Here are 16 crystals of three elements together with their elastic constant C12 and elastic constant C33. These values are calculated, not measured: the method is PET-MAD-S 1.6, and the program is UPET.

<table>
<tr><th>crystal</th><th>structure</th><th>C12 (GPa)</th><th>C33 (GPa)</th></tr>
<tr><td>In2BiAs</td><td>P-4m2</td><td>51.02</td><td>65.8</td></tr>
<tr><td>YScN2</td><td>P4/mmm</td><td>75.00</td><td>346.9</td></tr>
<tr><td>TaNbC</td><td>P3m1</td><td>137.16</td><td>416.3</td></tr>
<tr><td>YSc2As3</td><td>P4/mmm</td><td>59.25</td><td>189.5</td></tr>
<tr><td>LaAl3Pd</td><td>I4mm</td><td>34.40</td><td>117.1</td></tr>
<tr><td>ThBrN</td><td>P4/nmm</td><td>47.71</td><td>41.4</td></tr>
<tr><td>AlW2N</td><td>P6_3/mmc</td><td>203.48</td><td>611.8</td></tr>
<tr><td>SrAgN</td><td>P4_2/mmc</td><td>52.85</td><td>93.4</td></tr>
<tr><td>Al5In2As7</td><td>I-4m2</td><td>26.36</td><td>96.7</td></tr>
<tr><td>W2Si3Ge</td><td>P4mm</td><td>109.36</td><td>456.2</td></tr>
<tr><td>Cd2HgTe3</td><td>P3m1</td><td>31.31</td><td>59.4</td></tr>
<tr><td>ZrHf3N4</td><td>R-3m</td><td>118.63</td><td>343.3</td></tr>
<tr><td>GaInN2</td><td>P4/mmm</td><td>77.92</td><td>323.6</td></tr>
<tr><td>NaAgSe</td><td>P4/nmm</td><td>17.44</td><td>63.4</td></tr>
<tr><td>HfMoC</td><td>P3m1</td><td>101.86</td><td>419.3</td></tr>
<tr><td>CuAu2Sn3</td><td>P6_3/mmc</td><td>72.88</td><td>150.0</td></tr>
</table>

The highest elastic constant C33 in the table belongs to AlW2N (611.8 GPa). The lowest belongs to ThBrN (41.4 GPa). Comparing the columns, crystals with a higher elastic constant C12 mostly have a higher elastic constant C33 as well. A departure from this is found for ThBrN and Al5In2As7. Although the elastic constant C12 of ThBrN is higher (47.71 GPa versus 26.36 GPa), its elastic constant C33 is lower (41.4 GPa versus 96.7 GPa).